Calculated mean nearest-neighbour distance, density, maximum zone-centre phonon frequency without LO shift and formation energy of crystals that contain zirconium

For 9 crystals that contain zirconium, the mean nearest-neighbour distance, density, maximum zone-centre phonon frequency without LO shift and formation energy were calculated with PBE+D3(BJ), using VASP 6.6.1, and the results are collected in the following table.

```json
[
  {"crystal": "ZrTe2O8 (P-3m1)", "mean nearest-neighbour distance (Å)": 1.8463, "density (g/cm³)": 4.2, "max. phonon at Γ, no LO shift (cm⁻¹)": 939.68, "formation energy (eV/atom)": -1.4312},
  {"crystal": "ZrHf4S10 (C2/m)", "mean nearest-neighbour distance (Å)": 2.5358, "density (g/cm³)": 5.8, "max. phonon at Γ, no LO shift (cm⁻¹)": 333.74, "formation energy (eV/atom)": -1.6894},
  {"crystal": "ZrHf2S6 (C2/m)", "mean nearest-neighbour distance (Å)": 2.5369, "density (g/cm³)": 5.5, "max. phonon at Γ, no LO shift (cm⁻¹)": 329.45, "formation energy (eV/atom)": -1.6844},
  {"crystal": "ZrTiSe2S2 (P3m1)", "mean nearest-neighbour distance (Å)": 2.5520, "density (g/cm³)": 4.7, "max. phonon at Γ, no LO shift (cm⁻¹)": 337.65, "formation energy (eV/atom)": -1.3579},
  {"crystal": "ZrHfP2Cl2 (Pm)", "mean nearest-neighbour distance (Å)": 2.5552, "density (g/cm³)": 4.9, "max. phonon at Γ, no LO shift (cm⁻¹)": 353.39, "formation energy (eV/atom)": -1.1461},
  {"crystal": "ZrPCl (P3m1)", "mean nearest-neighbour distance (Å)": 2.5750, "density (g/cm³)": 3.8, "max. phonon at Γ, no LO shift (cm⁻¹)": 356.39, "formation energy (eV/atom)": -1.1615},
  {"crystal": "ZrSeS (R3m)", "mean nearest-neighbour distance (Å)": 2.6134, "density (g/cm³)": 4.9, "max. phonon at Γ, no LO shift (cm⁻¹)": 322.96, "formation energy (eV/atom)": -1.3435},
  {"crystal": "ZrSeS (P-6m2)", "mean nearest-neighbour distance (Å)": 2.6400, "density (g/cm³)": 4.9, "max. phonon at Γ, no LO shift (cm⁻¹)": 354.69, "formation energy (eV/atom)": -1.3284},
  {"crystal": "Zr2Hf3Se10 (P-3m1)", "mean nearest-neighbour distance (Å)": 2.6742, "density (g/cm³)": 6.9, "max. phonon at Γ, no LO shift (cm⁻¹)": 263.54, "formation energy (eV/atom)": -1.3383}
]
```

The mean nearest-neighbour distance ranges from 1.8463 Å for ZrTe2O8 to 2.6742 Å for Zr2Hf3Se10. On the whole, a higher formation energy is accompanied by a larger mean nearest-neighbour distance, though some exceptions occur. The trend does not hold for ZrHfP2Cl2 and Zr2Hf3Se10: although ZrHfP2Cl2 has the higher formation energy of the two (-1.1461 eV/atom against -1.3383 eV/atom), its mean nearest-neighbour distance of 2.5552 Å is smaller than the 2.6742 Å of Zr2Hf3Se10.